Using PBE0@PBE in GPAW 26.7.0, we calculated the electron affinity, band gap and ionisation energy of 12 films with (10-10) faces, and the results are collected in the table below. Each structure had first been relaxed with PBE, a separate method from that used for the calculations themselves.

```
crystal             crystal structure              film  electron affinity (eV)  band gap (eV)  ionisation energy (eV)
BN(10-10)                    wurtzite             8.8 Å                    1.65          5.925                     7.6
AlN(10-10)                   wurtzite            13.5 Å                    2.31          4.652                     7.0
ZnS(10-10)                   wurtzite            10.0 Å                    3.14          4.092                     7.2
ZnO(10-10)                   wurtzite             5.7 Å                    4.11          3.701                     7.8
GaN(10-10)                   wurtzite             5.6 Å                    3.33          3.619                     6.9
MgZnSe2(10-10)                 P6_3mc            10.8 Å                    3.44          3.421                     6.9
C(10-10)                     P6_3/mmc  13.1 Å, H-capped                    0.49          3.326                     3.8
AlP(10-10)                   wurtzite            10.1 Å                    3.27          3.260                     6.5
CdS(10-10)                   wurtzite            10.9 Å                    3.96          3.032                     7.0
Al2GaB3P3N3(10-10)               P31m             4.8 Å                    3.30          3.032                     6.3
GaP(10-10)                   wurtzite            10.1 Å                    3.19          2.857                     6.0
GaAs(10-10)                  wurtzite            14.0 Å                    3.59          2.008                     5.6
```

On the whole, crystals with a higher ionisation energy also have a larger band gap, though the rule is not strict. The trend is not without exceptions. The ionisation energy of CdS(10-10) is higher than that of C(10-10), 7.0 eV compared with 3.8 eV, but the band gap of CdS(10-10) is smaller: 3.032 eV against 3.326 eV.

Those 4 crystals that contain nitrogen come out at 4.307 eV for the mean band gap, and the remaining crystals at 3.212 eV. No crystal in the table has a band gap above that of BN(10-10), which comes to 5.925 eV, and none falls below that of GaAs(10-10), at 2.008 eV.